Density and volume per atom for crystals that contain silicon

Each of the 9 crystals that contain silicon below appears with its density and volume per atom, computed with vdW-DF-C09 in SIESTA 5.4.2.

| crystal | density (g/cm³) | volume per atom (Å³) |
|---|---|---|
| Si3SnO8 (C2/m) | 5.1 | 9.005 |
| MgAl2SiO6 (P-6m2) | 3.5 | 9.645 |
| Ni4Si3Ge (R3) | 6.9 | 11.749 |
| NiPtSi (P3m1) | 11.7 | 13.293 |
| NiPdRuSi6 (P3m1) | 5.4 | 14.845 |
| YAl2Si2 (P-3m1) | 3.3 | 19.898 |
| SiPbP2 (R3m) | 4.8 | 25.968 |
| Si4Ge4Sn3Pb (P1) | 5.1 | 26.356 |
| Si2Ge2SnPb (Cm) | 5.5 | 26.704 |

Sorting the entries by volume per atom gives no recognizable pattern in the density. Density equals the mean atomic mass divided by the volume per atom. With mass in u and volume in Å³, multiplying by 1.6605 gives g/cm³. The 3 crystals that contain nickel have a mean density of 8.0 g/cm³, while the others average 4.5 g/cm³.